Below are 9 crystals that contain aluminium. Their elastic constant C12, electronic permittivity and elastic constant C11 come from PBEsol calculations run in VASP.

| crystal | structure | C12 (GPa) | electronic relative permittivity | C11 (GPa) |
|---|---|---|---|---|
| Y2AlGaO6 | R3 | 163.7 | 4.37 | 347.07 |
| Y2ScAlO6 | P-6m2 | 131.9 | 4.08 | 259.56 |
| AlGa4P5 | R3m | 51.3 | 10.16 | 163.59 |
| AlInO3 | R-3 | 152.3 | 4.13 | 352.39 |
| AlGa3P4 | P-43m | 61.6 | 10.02 | 133.08 |
| ScAl3O6 | R-3 | 110.5 | 3.53 | 396.13 |
| LiHfAlPd | F-43m | 98.2 | 20.18 | 190.83 |
| Al2InP3 | P3m1 | 51.9 | 9.05 | 140.31 |
| AlAgO2 | P6_3/mmc | 86.0 | 5.95 | 303.22 |

As a tendency, the crystals with the higher elastic constants C11 are also those with the higher elastic constants C12, with some exceptions. This does not hold for AlGa4P5 against AlGa3P4. With 163.59 GPa its elastic constant C11 is higher than the 133.08 GPa of AlGa3P4, but its elastic constant C12 is lower: 51.3 GPa compared with 61.6 GPa. No crystal here has an elastic constant C11 above that of ScAl3O6, which is 396.13 GPa, and none has one below that of AlGa3P4, which is 133.08 GPa. Taking only the 5 crystals that contain oxygen, the mean elastic constant C11 comes to 331.67 GPa, against 156.95 GPa for the remaining ones. These calculations say nothing about whether each crystal can be made, and some of them exist only on paper.